Using VASP 6.6.1 at the r2SCAN+D4 level, I obtained the band gaps for 13 crystals of two elements, as tabulated below. The geometries come from an earlier relaxation with PBEsol, not from the method used for the properties. The mean atomic mass in the table is not a result of the calculations but follows directly from each formula.

```
crystal    structure  band gap (eV)  mean atomic mass (u)
HgTe     zinc blende           0.00                   164
EuTe       rock salt           0.00                   140
InAs        wurtzite           0.18                    95
KBa3           Fm-3m           0.00                   113
SiO2        P4_32_12           6.27                    20
Al4C3           R-3m           1.68                    21
Si3N4         P6_3/m           4.97                    20
CaSb2           Cmcm           0.00                    95
InSb       rock salt           0.00                   118
CsF        rock salt           6.17                    76
MgO        rock salt           5.62                    20
Al2Se3          R-3c           1.98                    58
MgO         wurtzite           4.12                    20
```

Crystals with a larger band gap tend to have a lower mean atomic mass. An exception: CsF has a larger band gap than MgO (wurtzite) (6.17 eV against 4.12 eV), yet its mean atomic mass of 76 u is higher than the 20 u of MgO (wurtzite). The 3 crystals that contain oxygen have a mean band gap of 5.34 eV, against 1.50 eV for the rest.